**Elastic constant C13, mean nearest-neighbour distance and elastic constant C12 of crystals of space group P3m1 that contain arsenic**

This entry recorded the elastic constant C13, mean nearest-neighbour distance and elastic constant C12 of 16 crystals of space group P3m1 that contain arsenic. All values were calculated at the PET-OMat-S level with UPET 0.3.1.

```
crystal      C13 (GPa)  mean nearest-neighbour distance (Å)  C12 (GPa)
B3AsPN           59.03                               1.8114      144.0
Al2BAs2P         44.93                               2.2529       45.6
VPbAsN           39.16                               2.2618      108.6
Ga5BAs6          30.64                               2.3835       39.9
Y2AsN            60.78                               2.3987       53.5
Ce2AsN           46.67                               2.4654       28.7
AlGa5SbAs5       25.28                               2.5082       36.8
GaInAs2          21.77                               2.5450       34.4
La2AsN           49.76                               2.5459       49.6
AlGa3Sb2As2      21.00                               2.5502       33.1
AlGaIn2As4       26.73                               2.5536       36.7
MgCdAsCl         16.26                               2.5731       34.2
Al3Bi2As         22.23                               2.6336       28.1
In4As3P          24.99                               2.6420       36.0
In2SbAs          22.23                               2.7372       32.1
Cs3SbAsCl9        6.15                               2.8016        5.9
```

Of the crystals listed, Cs3SbAsCl9 had the largest mean nearest-neighbour distance, 2.8016 Å, and B3AsPN had the smallest mean nearest-neighbour distance, 1.8114 Å. The crystals with the higher elastic constant C12 generally had the smaller mean nearest-neighbour distance. An exception was AlGaIn2As4: its elastic constant C12 of 36.7 GPa was higher than the 28.7 GPa of Ce2AsN, yet its mean nearest-neighbour distance, 2.5536 Å, was larger than that of Ce2AsN, 2.4654 Å.